For this exercise we calculated the Poisson's ratio, elastic constant C33, elastic constant C44 and maximum zone-centre phonon frequency without LO shift of 14 crystals of space group P3m1 with PET-MAD-S 1.6, using UPET 0.3.1, and collected the results in the table.

| crystal | Poisson's ratio | C33 (GPa) | C44 (GPa) | max. phonon at Γ, no LO shift (cm⁻¹) |
|---|---|---|---|---|
| GeSn2Pb3 | 0.32 | 66.49 | 14 | 179.7 |
| CuAg2Sn | 0.40 | 128.06 | 17 | 191.8 |
| LuCuHgAs2 | 0.31 | 98.11 | 23 | 202.3 |
| InCuSe2 | 0.35 | 104.20 | 11 | 234.8 |
| GaAuTeSe | 0.43 | 91.06 | 1 | 258.7 |
| AlGa2InSb4 | 0.27 | 100.43 | 21 | 315.6 |
| Al5In3Sb8 | 0.28 | 97.60 | 20 | 319.6 |
| Si4GePb | 0.26 | 139.86 | 34 | 484.0 |
| Zr3WMo2N6 | 0.27 | 552.90 | 187 | 534.6 |
| Ti2VCN2 | 0.25 | 407.32 | 186 | 637.5 |
| Nb4CN3 | 0.45 | 324.54 | 39 | 654.8 |
| Ga5InAs2N4 | 0.40 | 126.11 | 1 | 663.0 |
| TiMoN2 | 0.43 | 507.62 | 3 | 701.7 |
| Al2InPN2 | 0.29 | 280.14 | 58 | 730.3 |

Compare the maximum zone-centre phonon frequency without LO shift with the elastic constant C33: where one is higher, the other is usually higher too. A counterexample is found in Al5In3Sb8 and CuAg2Sn: 319.6 cm⁻¹ against 191.8 cm⁻¹ in maximum zone-centre phonon frequency without LO shift, so Al5In3Sb8 has the higher maximum zone-centre phonon frequency without LO shift, but 97.60 GPa against 128.06 GPa in elastic constant C33, so its elastic constant C33 is lower. Of the crystals in the table, Al2InPN2 has the highest maximum zone-centre phonon frequency without LO shift, 730.3 cm⁻¹, and GeSn2Pb3 has the lowest, 179.7 cm⁻¹. Although Nb4CN3 and Ga5InAs2N4 agree closely in maximum zone-centre phonon frequency without LO shift (654.8 cm⁻¹ and 663.0 cm⁻¹), the elastic constant C33 of Nb4CN3 is 324.54 GPa and that of Ga5InAs2N4 is 126.11 GPa. The 6 crystals that contain nitrogen have a mean maximum zone-centre phonon frequency without LO shift of 653.6 cm⁻¹, the others one of 273.3 cm⁻¹.